Below you will find 13 crystals of the Cu3Au type, together with their lattice parameter a and density. These numbers were calculated using VASP and PBE.

| crystal | a (Å) | density (g/cm³) |
|---|---|---|
| Au3S | 4.1488 | 14.49 |
| Sn3Te | 4.8629 | 6.99 |
| CrRu3 | 3.7691 | 11.01 |
| Ba3Hf | 5.6274 | 5.50 |
| CsNi3 | 4.0781 | 7.57 |
| HfBe3 | 3.6776 | 6.86 |
| CsCu3 | 4.4818 | 5.97 |
| Cs3Pr | 6.7280 | 2.94 |
| Ca3Ti | 5.1090 | 2.09 |
| BeRh3 | 3.7294 | 10.17 |
| CaZr3 | 4.6538 | 5.17 |
| CoW3 | 3.9015 | 17.07 |
| Mg3Re | 4.1432 | 6.05 |

The lattice parameter a ranges from 3.6776 Å for HfBe3 up to 6.7280 Å for Cs3Pr. In most cases, a crystal whose density is higher has a smaller lattice parameter a. Compare Au3S with HfBe3. Although Au3S has the higher density of the two (14.49 g/cm³ and 6.86 g/cm³), its lattice parameter a of 4.1488 Å is larger than the 3.6776 Å of HfBe3.